# Calculated maximum zone-centre phonon frequency without LO shift, elastic constant C11 and bulk modulus of crystals that contain titanium

The table lists the maximum zone-centre phonon frequency without LO shift, elastic constant C11 and bulk modulus of 12 crystals that contain titanium, calculated with PBEsol in Quantum ESPRESSO. Calculations of this kind do not show whether all of these crystals can be made, and some of them exist only on paper.

| crystal | structure | max. phonon at Γ, no LO shift (cm⁻¹) | C11 (GPa) | bulk modulus (GPa) |
|---|---|---|---|---|
| Ti2VCN2 | I4/mmm | 697.2 | 600 | 303.4 |
| LiTiAlPd | F-43m | 444.1 | 184 | 126.2 |
| TiAs | rock salt | 278.2 | 308 | 128.5 |
| ZrHfTi2N4 | P4mm | 634.2 | 502 | 273.9 |
| TiB | rock salt | 538.4 | 444 | 185.2 |
| TiNbRu2 | Heusler | 215.4 | 325 | 245.5 |
| HfTi2N3 | I4/mmm | 622.9 | 542 | 285.4 |
| TiSi2C3 | P6_3mc | 856.0 | 386 | 199.2 |
| TiAlCu | P3m1 | 299.2 | 182 | 117.3 |
| TiInAg2 | Heusler | 181.2 | 124 | 120.3 |
| TiAl2Ru | F-43m | 379.8 | 193 | 172.2 |
| TiPdSn | half-Heusler | 221.9 | 190 | 134.4 |

- A higher bulk modulus is, for most entries, accompanied by a higher elastic constant C11.
- This does not apply to every pair. TiNbRu2 has a higher bulk modulus than TiB (245.5 GPa and 185.2 GPa) and nevertheless a lower elastic constant C11 (325 GPa and 444 GPa).
- The 3 crystals that contain nitrogen have a mean bulk modulus of 287.6 GPa, compared with 158.8 GPa for the others.